### Calculated density of states near the Fermi level and outward shift of the neighbours of point defects in crystals that contain silicon

The table below collects the calculated density of states near the Fermi level and outward shift of the neighbours of 10 point defects in crystals that contain silicon, obtained with PBEsol in the unnamed code.

| crystal | crystal structure | defect | DOS within 0.4 eV of the Fermi level (states/eV per atom) | mean outward shift of neighbours (Å) |
|---|---|---|---|---|
| Si3C | Imm2 | C vacancy, cell of 39 atoms | 0.15 | -0.181 |
| Si5Sn3 | P1 | Si-on-Sn antisite (next to 2 Si and 2 Sn), cell of 32 atoms | 0.15 | -0.182 |
| Si4C | C2/m | Si vacancy (site 2 of 4), cell of 29 atoms | 0.16 | -0.390 |
| Si7Ge4C3 | R3m | Si vacancy (site 4 of 7), cell of 41 atoms | 0.17 | -0.518 |
| TaSi2C3 | P3m1 | Ta-on-Si antisite (site 4 of 4), cell of 48 atoms | 0.19 | 0.114 |
| NiPtSi2 | Pm | Si vacancy (next to 2 Ni, 4 Pt and 4 Si), cell of 23 atoms | 0.22 | -0.055 |
| TiNbSi4 | F222 | Ti-on-Nb antisite, cell of 36 atoms | 0.28 | -0.024 |
| W4Si7Ge | Amm2 | Si vacancy (site 4 of 5), cell of 35 atoms | 0.30 | -0.034 |
| Ba4Mg2In2Si3Ge | Fmm2 | Ge-on-Mg antisite (next to 1 Ge and 2 Si), cell of 24 atoms | 0.41 | -0.094 |
| MoSiC2 | P3m1 | Si vacancy (site 2 of 2), cell of 31 atoms | 0.43 | 0.249 |

As a rule, the outward shift of the neighbours tends to be larger where the density of states near the Fermi level is higher. Against this tendency, the Ge-on-Mg antisite in Ba4Mg2In2Si3Ge has a higher density of states near the Fermi level than the Ta-on-Si antisite in TaSi2C3 (0.41 states/eV per atom against 0.19 states/eV per atom) but a smaller outward shift of the neighbours (-0.094 Å against 0.114 Å).

A further exception is found for the Si vacancy in Si7Ge4C3 and the C vacancy in Si3C. The Si vacancy in Si7Ge4C3 has the higher density of states near the Fermi level (0.17 states/eV per atom against 0.15 states/eV per atom), yet its outward shift of the neighbours of -0.518 Å is smaller than the -0.181 Å of the C vacancy in Si3C. Of the crystals listed, the Si vacancy in MoSiC2 has the largest outward shift of the neighbours, 0.249 Å, and the Si vacancy in Si7Ge4C3 the smallest, -0.518 Å.